This table holds the formation energy and volume per atom of 11 crystals that contain boron. All values were computed in GPAW at the LDA level. With LDA, calculated volumes are usually slightly too small. The densities are therefore slightly too high.

```
crystal                formation energy (eV/atom)  volume per atom (Å³)
BP (WC type)                                0.824                 10.05
Al2B2Sb3P (P-6m2)                           0.604                 19.83
WBC (P-6m2)                                 0.577                  8.78
InBP2 (R3m)                                 0.123                 17.40
Al2In4B2Sb7As (Amm2)                        0.104                 26.69
AlIn3B2As6 (Cm)                             0.057                 21.26
B4BiP3 (Amm2)                               0.034                 13.19
Al2In4B2Sb3As5 (Amm2)                       0.012                 23.94
B2AsP (Cm)                                 −0.218                 12.28
In3BN4 (P-43m)                             −0.225                 12.00
B4P3N (Cm)                                 −0.356                  9.90
```

Of the crystals in the table, BP has the highest formation energy, 0.824 eV/atom, and B4P3N the lowest, −0.356 eV/atom. There is no clear connection here between the volume per atom and the formation energy. With a volume per atom of 10.05 Å³ for BP and 9.90 Å³ for B4P3N, the two are close in volume per atom. Their formation energies, 0.824 eV/atom and −0.356 eV/atom, are not.